Calculations with LDA in Quantum ESPRESSO 7.5 gave the substitution energy and density of states near the Fermi level shown below for 10 zinc-doped crystals.

| crystal | crystal structure | defect | substitution energy (eV) | DOS within 0.4 eV of the Fermi level (states/eV per atom) |
|---|---|---|---|---|
| Co3NiSi8 | Pmmm | Zn-doped, cell of 24 atoms | 2.950 | 0.2 |
| PdPtSi2 | Pmn2_1 | Zn-doped, cell of 32 atoms | −0.261 | 0.2 |
| AuPd | R-3m | Zn-doped, cell of 32 atoms | −1.125 | 0.6 |
| Al2InAsN2 | I-4m2 | Zn-doped, cell of 30 atoms | −0.681 | 0.2 |
| LaNiBN | P4/nmm | Zn-doped, cell of 32 atoms | 1.199 | 0.4 |
| TiAl2 | I4_1/amd | Zn-doped, cell of 24 atoms | 0.283 | 0.4 |
| Ti3Hg | Cu3Au type | Zn-doped, cell of 32 atoms | 0.065 | 1.3 |
| Ti4AlInC2 | P-6m2 | Zn-doped, cell of 32 atoms | 0.774 | 0.4 |
| CoNi3Si8 | Pmmm | Zn-doped, cell of 24 atoms | 3.353 | 0.3 |
| Ag3Sb | Pmm2 | Zn-doped, cell of 32 atoms | 0.077 | 0.3 |

The substitution energy is highest for Zn-doped CoNi3Si8, at 3.353 eV, and lowest for Zn-doped AuPd, at −1.125 eV. For these crystals, the substitution energy is not a useful indicator of the density of states near the Fermi level. Averaged over the 3 crystals that contain nickel, the substitution energy is 2.501 eV. Over the remaining crystals it is −0.124 eV. Defect energies are for neutral defects, with atoms exchanged with the pure elements.